For 6 crystals of three elements, the volume per atom, net spin moment per atom and formation energy were calculated with PBE, using VASP. The results are gathered in the table below. We should keep in mind that the mean atomic mass is taken from the formula. It is not a calculated result.

| crystal | structure | volume per atom (Å³) | net moment per atom (μB) | formation energy (eV/atom) | mean atomic mass (u) |
|---|---|---|---|---|---|
| Mn3Al10Ga2 | Cm | 14.6 | 0.045 | −0.19 | 38.3 |
| Mn3Cr3As2 | C2 | 12.7 | 0.157 | −0.01 | 58.8 |
| MnGa4Cd | I4/mcm | 18.5 | 0.477 | 0.06 | 74.4 |
| Ta5Fe4P4 | I4/m | 13.2 | 0.177 | −0.73 | 96.3 |
| Lu5In4Co2 | Pbam | 22.1 | 0.000 | −0.43 | 132.0 |
| Hf4FeSb2 | I4/mcm | 21.9 | 0.081 | −0.46 | 144.8 |

If we compare the mean atomic mass with the volume per atom, we see a general tendency for a higher mean atomic mass to come with a larger volume per atom. The tendency is not without exceptions. Compare Mn3Cr3As2 with Mn3Al10Ga2: the mean atomic mass of Mn3Cr3As2, 58.8 u, is higher than the 38.3 u of Mn3Al10Ga2, and yet the volume per atom of Mn3Cr3As2, 12.7 Å³, is smaller than that of Mn3Al10Ga2, 14.6 Å³. On average, the volume per atom is 15.3 Å³ for the 3 crystals that contain manganese and 19.1 Å³ for the rest. The volume per atom ranges from 12.7 Å³ for Mn3Cr3As2 to 22.1 Å³ for Lu5In4Co2.